Results for crystals of space group Fm-3m that contain oxygen: lattice parameters a

The calculations used LDA as implemented in VASP. They were carried out for 10 crystals of space group Fm-3m that contain oxygen. The table gives the resulting lattice parameters a. The mean atomic mass was taken from the formula. The calculations do not affect it.

```
crystal    mean atomic mass (u)  a (Å)
BaCaSn2O6                 51.08  8.093
Sr2SnPbO6                 59.71  8.254
Ba2LaNbO6                 60.25  8.585
Mg2HfTiO6                 37.10  7.780
Ba2ZnWO6                  61.99  8.014
La2AlBiO6                 60.98  8.106
K2TaNbO6                  44.80  7.919
WPb3O6                    90.14  8.488
Ba2TaAsO6                 62.65  8.194
BaCaTi2O6                 36.91  7.773
```

The table shows a tendency. A larger lattice parameter a usually comes with a higher mean atomic mass. Sr2SnPbO6 does not fit this pattern when set beside Ba2ZnWO6. Its lattice parameter a is larger, 8.254 Å against 8.014 Å. Its mean atomic mass is lower, 59.71 u against 61.99 u. A further counterexample is Ba2LaNbO6 compared with Ba2TaAsO6. The lattice parameter a of Ba2LaNbO6 is 8.585 Å. The lattice parameter a of Ba2TaAsO6 is 8.194 Å. Even so, the mean atomic mass of Ba2LaNbO6 is lower: 60.25 u for Ba2LaNbO6 against 62.65 u for Ba2TaAsO6.